For this exercise we calculated the densities of states near the Fermi level of 20 crystals that contain tin with PBEsol, using CP2K 2026.2, and collected the results in the table. The crystal structures had been relaxed with r2SCAN before these calculations. The mean atomic mass in the table is not a result of the calculations. It follows from the formula alone.

```
crystal        structure  mean atomic mass (u)  DOS within 0.2 eV of the Fermi level (states/eV per atom)
MnPtSn          P4_2/mmc                 122.9                                                       0.45
Sr2RuSnO6         P4/mmm                  49.1                                                       0.48
Cu2SnTe3            Imm2                 104.8                                                       0.14
Nb3Ir3Si2GeSn         Pm                 110.3                                                       0.63
In2AuSn2            C222                 132.8                                                       0.39
CuAg2Sn             Pmmn                  99.5                                                       0.29
NiCu4AgSn2            Pm                  82.3                                                       0.35
Nb3Ru3Si2GeSn         Pm                  82.9                                                       0.55
GeSn               P-3m1                  95.7                                                       0.05
ZrHfSnS6            P3m1                  64.5                                                       0.38
MgNi2Sn          Heusler                  65.1                                                       0.50
Ni3Ag3Sn2           P4mm                  92.1                                                       0.59
CuAgPdSn             R3m                  99.1                                                       0.34
ScSn2BiO6           Amm2                  58.7                                                       0.41
V6SnPb              Pm-3                  78.9                                                       1.60
Si2GeSnC2          I-4m2                  45.3                                                       0.12
Si3SnC4               Cm                  31.4                                                       0.18
Sr2SnPbO6         P4/mmm                  59.7                                                       0.02
Co3PtSi2Sn2           Pm                  83.2                                                       0.59
Ni3Sn           P6_3/mmc                  73.7                                                       0.62
```

Of the crystals in the table, V6SnPb has the highest density of states near the Fermi level, 1.60 states/eV per atom, and Sr2SnPbO6 has the lowest, 0.02 states/eV per atom. The density of states near the Fermi level does not follow the mean atomic mass in any recognisable way in this set.